We calculated the density of states near the Fermi level and degree of spin polarisation near the Fermi level of 11 crystals of four elements at the PBEsol level with SIESTA. The values are listed in the table below. Structural relaxation had been carried out with LDA before the present calculations. Unlike the other columns, the mean atomic mass is obtained from the formula alone and not from the calculations.

```json
[
  {"crystal": "MnPd3B2C2 (P-6m2)", "mean atomic mass (u)": 52.5, "DOS within 0.2 eV of the Fermi level (states/eV per atom)": 0.35, "degree of spin polarisation (%)": 9.0},
  {"crystal": "YV2CoH6 (Amm2)", "mean atomic mass (u)": 25.6, "DOS within 0.2 eV of the Fermi level (states/eV per atom)": 0.38, "degree of spin polarisation (%)": 12.1},
  {"crystal": "CrFeNi4Pt2 (Pmmm)", "mean atomic mass (u)": 91.6, "DOS within 0.2 eV of the Fermi level (states/eV per atom)": 1.08, "degree of spin polarisation (%)": 15.0},
  {"crystal": "La2Mn3AuSi4 (P-4m2)", "mean atomic mass (u)": 75.2, "DOS within 0.2 eV of the Fermi level (states/eV per atom)": 0.68, "degree of spin polarisation (%)": 18.9},
  {"crystal": "TiFeNi4Pt2 (Pmmm)", "mean atomic mass (u)": 91.1, "DOS within 0.2 eV of the Fermi level (states/eV per atom)": 0.57, "degree of spin polarisation (%)": 41.4},
  {"crystal": "Fe3CoNiPd (Amm2)", "mean atomic mass (u)": 65.3, "DOS within 0.2 eV of the Fermi level (states/eV per atom)": 0.85, "degree of spin polarisation (%)": 42.8},
  {"crystal": "YFe2CoH6 (Amm2)", "mean atomic mass (u)": 26.6, "DOS within 0.2 eV of the Fermi level (states/eV per atom)": 0.62, "degree of spin polarisation (%)": 43.4},
  {"crystal": "La2AlRuSe6 (P4/mmm)", "mean atomic mass (u)": 88.0, "DOS within 0.2 eV of the Fermi level (states/eV per atom)": 0.53, "degree of spin polarisation (%)": 49.8},
  {"crystal": "CoNi4PdPt2 (Pmmm)", "mean atomic mass (u)": 98.8, "DOS within 0.2 eV of the Fermi level (states/eV per atom)": 1.32, "degree of spin polarisation (%)": 58.4},
  {"crystal": "MnCoNi3Pd3 (P-4m2)", "mean atomic mass (u)": 76.2, "DOS within 0.2 eV of the Fermi level (states/eV per atom)": 1.40, "degree of spin polarisation (%)": 65.3},
  {"crystal": "HfTiVO6 (P3m1)", "mean atomic mass (u)": 41.5, "DOS within 0.2 eV of the Fermi level (states/eV per atom)": 0.30, "degree of spin polarisation (%)": 100.0}
]
```

The degree of spin polarisation near the Fermi level ranges from 9.0 % for MnPd3B2C2 to 100.0 % for HfTiVO6. For the crystals considered here, knowing the degree of spin polarisation near the Fermi level gives little indication of the density of states near the Fermi level.